# Calculated elastic constant C12, band gap and elastic constant C44 for crystals of four elements

Calculated values of elastic constant C12, band gap and elastic constant C44 for 17 crystals of four elements follow. Method: PBE, program: SIESTA 5.4.2.

```
crystal	structure	C12 (GPa)	band gap (eV)	C44 (GPa)
Hf2TiCN2	P-3m1	133.8	0.0	183
TaCd2BiO6	R-3	130.6	2.0	61
Sc2Al2InN5	R-3m	125.6	1.4	111
NaLiNb2O4	P-3m1	103.2	1.5	60
MgZn2CdO4	P3m1	102.6	0.6	31
Ba2MgWO6	Fm-3m	81.8	2.8	92
AlGaPN	P3m1	70.7	0.0	49
Li2TaSbO6	R-3	56.8	2.5	114
GaInAsN	R3m	53.0	0.0	29
Sr2MgBiO6	Fm-3m	48.7	0.0	43
Zn3HgSeS3	P3m1	45.4	0.2	17
Cd3HgSeS3	P3m1	44.7	0.2	13
CaCdGeSe3	P-6	43.5	0.0	5
MgGeSbN	P3m1	32.7	0.0	10
GaInCdSe4	I-4	26.7	1.1	23
TiTl2AgF6	Fm-3m	19.8	0.0	2
Cs2ScInBr6	Fm-3m	8.8	2.2	2
```

Mean elastic constant C44: 14 GPa for the 4 entries that contain selenium, 61 GPa for the rest. The elastic constant C12 and the elastic constant C44 tend to increase together across the table. Counterexample: NaLiNb2O4, elastic constant C12 103.2 GPa, elastic constant C44 60 GPa, against Li2TaSbO6, elastic constant C12 56.8 GPa, elastic constant C44 114 GPa. The elastic constant C12 is higher for NaLiNb2O4, the elastic constant C44 lower.